Computed minimum direct gap and effective electron mass for crystals that contain oxygen

What follows are the calculated minimum direct gap and effective electron mass of 6 crystals that contain oxygen. The method was r2SCAN+rVV10, and the program was the unnamed code. The crystal structures were relaxed beforehand with PBEsol. The mean atomic mass comes from the formula alone, not from the calculations.

| crystal | structure | minimum direct gap (eV) | mean atomic mass (u) | electron mass (mₑ) |
|---|---|---|---|---|
| Na2Cu2WO6 | C2/m | 1.64 | 41 | 4.734 |
| Y2AlGaO6 | R3 | 5.76 | 37 | 0.821 |
| Sr3Zr2TiO9 | Cmmm | 3.34 | 42 | 0.723 |
| Hf3GeO8 | C2 | 4.98 | 61 | 0.681 |
| KLaTaBiO6 | P4mm | 2.03 | 66 | 0.480 |
| GaIn3O6 | R3 | 2.09 | 51 | 0.194 |

- Crystals with a larger effective electron mass tend to have a lower mean atomic mass.
- The tendency does not hold for Na2Cu2WO6 and Y2AlGaO6. Of the two, Na2Cu2WO6 has the larger effective electron mass, at 4.734 mₑ compared with 0.821 mₑ. But its mean atomic mass of 41 u is higher than the 37 u of Y2AlGaO6.
- The effective electron mass is largest for Na2Cu2WO6 (4.734 mₑ) and smallest for GaIn3O6 (0.194 mₑ).